The mean nearest-neighbour distance and density in this table belong to 12 crystals of two elements and result from calculations with PBEsol in GPAW 26.7.0. The column with the mean atomic mass follows from the formula and does not depend on the calculations.

```json
[
  {"crystal": "YAu (CsCl type)", "mean nearest-neighbour distance (Å)": 3.0757, "density (g/cm³)": 10.597, "mean atomic mass (u)": 142.94},
  {"crystal": "Ag5Pt3 (R-3m)", "mean nearest-neighbour distance (Å)": 2.7997, "density (g/cm³)": 14.729, "mean atomic mass (u)": 140.57},
  {"crystal": "Li2Lu (cubic Laves)", "mean nearest-neighbour distance (Å)": 3.0122, "density (g/cm³)": 4.798, "mean atomic mass (u)": 62.95},
  {"crystal": "CoIr (P4/mmm)", "mean nearest-neighbour distance (Å)": 2.5661, "density (g/cm³)": 17.113, "mean atomic mass (u)": 125.58},
  {"crystal": "NaAu5 (P6/mmm)", "mean nearest-neighbour distance (Å)": 2.8541, "density (g/cm³)": 13.719, "mean atomic mass (u)": 167.97},
  {"crystal": "In2Co (C2/c)", "mean nearest-neighbour distance (Å)": 2.6434, "density (g/cm³)": 9.066, "mean atomic mass (u)": 96.19},
  {"crystal": "HgCl2 (Cmce)", "mean nearest-neighbour distance (Å)": 2.3738, "density (g/cm³)": 5.163, "mean atomic mass (u)": 90.50},
  {"crystal": "Ba3Sn2 (P4_32_12)", "mean nearest-neighbour distance (Å)": 3.2883, "density (g/cm³)": 5.631, "mean atomic mass (u)": 129.88},
  {"crystal": "Ca2In (Pnma)", "mean nearest-neighbour distance (Å)": 3.2390, "density (g/cm³)": 3.499, "mean atomic mass (u)": 64.99},
  {"crystal": "Ge2Sn (Cm)", "mean nearest-neighbour distance (Å)": 2.5223, "density (g/cm³)": 5.481, "mean atomic mass (u)": 87.99},
  {"crystal": "WSe3 (P6/mmm)", "mean nearest-neighbour distance (Å)": 2.4495, "density (g/cm³)": 5.500, "mean atomic mass (u)": 105.19},
  {"crystal": "CdSe (rock salt)", "mean nearest-neighbour distance (Å)": 2.8102, "density (g/cm³)": 7.160, "mean atomic mass (u)": 95.69}
]
```

CoIr has the highest density in the table, 17.113 g/cm³, and Ca2In has the lowest, 3.499 g/cm³. You can see a tendency for the density to be higher where the mean atomic mass is higher. YAu and CoIr go against the tendency. The mean atomic mass of YAu is higher (142.94 u, compared with 125.58 u), and still its density is lower: 10.597 g/cm³ compared with 17.113 g/cm³. The volume per atom decides the comparison here. It reaches 22.40 Å³ in YAu but only 12.19 Å³ in CoIr, so YAu ends up less dense even with its heavier atoms.